The table below lists the change in volume per atom and density of states near the Fermi level I have calculated so far for 8 point defects in crystals that contain phosphorus, using r2SCAN in VASP 6.6.1.

```
crystal     crystal structure                      defect  change in volume (%)  DOS within 0.4 eV of the Fermi level (states/eV per atom)
Sr2Cu6P5               I4/mmm                      20% As                 2.646                                                      0.219
Al3In3P2N4               P3m1                    11.1% Ge                 1.376                                                      0.082
Ga2SbP                   P3m1  Mg-doped, cell of 36 atoms                 0.468                                                      0.102
Ga3PN2                   P3m1  Ge-doped, cell of 36 atoms                 0.693                                                      0.102
ZrRuP                    Pnma                      25% As                 2.047                                                      0.524
InB3P4                  P-4m2                    6.25% Se                 1.259                                                      0.139
LaRu2P2                I4/mmm  Sb-doped, cell of 25 atoms                 2.319                                                      0.464
AlGaPN                   Pmm2                     12.5% O                −2.659                                                      0.071
```

Among these results, AlGaPN with 12.5% O has the smallest change in volume per atom (−2.659 %) and Sr2Cu6P5 with 20% As the largest change in volume per atom (2.646 %). On the whole, a larger change in volume per atom is mostly found in the crystals whose density of states near the Fermi level is higher. I note an exception in ZrRuP with 25% As compared with Sr2Cu6P5 with 20% As: its density of states near the Fermi level is higher (0.524 states/eV per atom versus 0.219 states/eV per atom), while its change in volume per atom is smaller (2.047 % versus 2.646 %).